We calculated the elastic constant C33, elastic constant C12, elastic constant C13 and band gap of 6 crystals of space group P3m1 that contain selenium with PBE, using GPAW, and the results are collected in the table.

```
crystal     C33 (GPa)  C12 (GPa)  C13 (GPa)  band gap (eV)
LiGaSeS         84.68         51       18.5           0.86
MgCd3Se4        73.82         38       31.2           0.88
ZnCd2Se3        86.77         35       32.2           0.56
Zn2HgTeSe2      88.58         32       29.1           0.00
MgHg2Te2Se      60.32         28       23.6           0.00
SnPb2SeS2       51.30         28       27.9           0.17
```

As a rule, though not a strict one, the crystals with a larger band gap are also those with a higher elastic constant C12. One exception is SnPb2SeS2 compared with Zn2HgTeSe2. Although the band gap of SnPb2SeS2 is larger, at 0.17 eV against 0.00 eV, its elastic constant C12 of 28 GPa is lower than the 32 GPa of Zn2HgTeSe2.

Calculations of this kind do not show whether all of these crystals can be made, and some of them exist only on paper.